# Calculated bulk modulus and lattice parameter a for crystals with the Heusler structure that contain palladium

This table contains calculated values of the bulk modulus and lattice parameter a for 6 crystals with the Heusler structure that contain palladium. The calculations were made with LDA in SIESTA.

| crystal | bulk modulus (GPa) | a (Å) |
|---|---|---|
| Li2AuPd | 99.14 | 5.871 |
| LiGa2Pd | 104.14 | 6.032 |
| Al2AuPd | 165.76 | 6.155 |
| Mn2AuPd | 166.09 | 6.158 |
| HfAlPd2 | 185.68 | 6.299 |
| Hf2CoPd | 197.49 | 6.334 |

Among the crystals listed, the lattice parameter a is largest for Hf2CoPd at 6.334 Å and smallest for Li2AuPd at 5.871 Å. The order of the crystals by lattice parameter a is identical to their order by bulk modulus, without exception. For the 3 crystals that contain gold, the lattice parameter a averages 6.061 Å. The remaining crystals average 6.222 Å.